### Data brief: band gap and ionisation energy of films with (100) faces

Below are band gap and ionisation energy of 9 films with (100) faces. None of the values is measured. They were computed in GPAW with PBEsol.

```
crystal	crystal structure	film	band gap (eV)	ionisation energy (eV)
CaCdF4(100)	C2/m	12.5 Å	4.3	8.03
Ta2ZnO6(100)	P4_2/mnm	7.1 Å	3.1	7.45
MgGeO3(100)	Pnma	7.7 Å	2.0	6.53
Ga2InSbAs2(100)	Imm2	4.2 Å	1.3	5.05
In2O3(100)	C2/m	5.8 Å	0.8	6.39
YAgTe2(100)	P-42_1m	10.4 Å	0.5	5.20
Pb4TeSe2S(100)	I4/mmm	9.2 Å	0.4	4.12
Si2GeC(100)	Pmn2_1	9.7 Å	0.3	4.90
Hf5Se2O8(100)	–	12 Å, Se at the surface	0.3	5.29
```

The trend is positive. A higher ionisation energy usually comes with a larger band gap. Not every pair fits. For Hf5Se2O8(100), the ionisation energy is 5.29 eV, higher than the 5.05 eV of Ga2InSbAs2(100). Its band gap of 0.3 eV is smaller than the 1.3 eV of Ga2InSbAs2(100).